## Density and mean nearest-neighbour distance computed for crystals that contain vanadium

UPET was used to calculate density and mean nearest-neighbour distance at the PET-OMat-S level for 18 crystals that contain vanadium, and the table reports the values obtained. The column for mean atomic mass is derived from the composition alone.

| crystal | density (g/cm³) | mean nearest-neighbour distance (Å) | mean atomic mass (u) |
|---|---|---|---|
| TiVO4 (P2_1/m) | 2.69 | 1.806 | 27.13 |
| TiVO4 (P2) | 2.25 | 1.813 | 27.13 |
| NbV3O10 (Amm2) | 3.11 | 1.756 | 28.98 |
| Ti2VCN2 (I4mm) | 5.43 | 2.079 | 31.12 |
| VC (P6_3/mmc) | 5.66 | 2.101 | 31.48 |
| TaV3O8 (Cmmm) | 5.87 | 1.960 | 38.48 |
| V3S4 (C2/m) | 4.30 | 2.360 | 40.15 |
| V6PN2 (P312) | 5.66 | 2.044 | 40.52 |
| V4SeS7 (R3m) | 3.92 | 2.325 | 42.26 |
| V3Al (Pm-3n) | 5.38 | 2.474 | 44.95 |
| V2CdC2 (P4mm) | 5.25 | 2.039 | 47.66 |
| La6TiVO12 (P-62m) | 4.57 | 2.131 | 56.21 |
| VMnAs (P4/nmm) | 7.06 | 2.490 | 60.27 |
| V8Au (I4/mmm) | 8.01 | 2.550 | 67.17 |
| TaVNi6 (P2_1/m) | 10.32 | 2.493 | 73.01 |
| Ta5V2SiC6 (R3m) | 11.46 | 2.203 | 79.06 |
| V3Ir (Pm-3n) | 10.46 | 2.463 | 86.26 |
| TaV2 (cubic Laves) | 10.35 | 2.668 | 94.28 |

The data show a tendency for a larger mean nearest-neighbour distance to go with a higher mean atomic mass. The tendency does not hold for V3S4 compared with V2CdC2. Although the mean nearest-neighbour distance of V3S4 is larger (2.360 Å against 2.039 Å), its mean atomic mass, 40.15 u, is lower than the 47.66 u of V2CdC2. Another exception occurs for V3Al relative to Ta5V2SiC6. Mean nearest-neighbour distance: 2.474 Å for V3Al, 2.203 Å for Ta5V2SiC6, so the mean nearest-neighbour distance of V3Al is larger. Mean atomic mass: 44.95 u for V3Al, 79.06 u for Ta5V2SiC6, so the mean atomic mass of V3Al is lower. The largest mean nearest-neighbour distance in the table belongs to TaV2 (2.668 Å), the smallest to NbV3O10 (1.756 Å).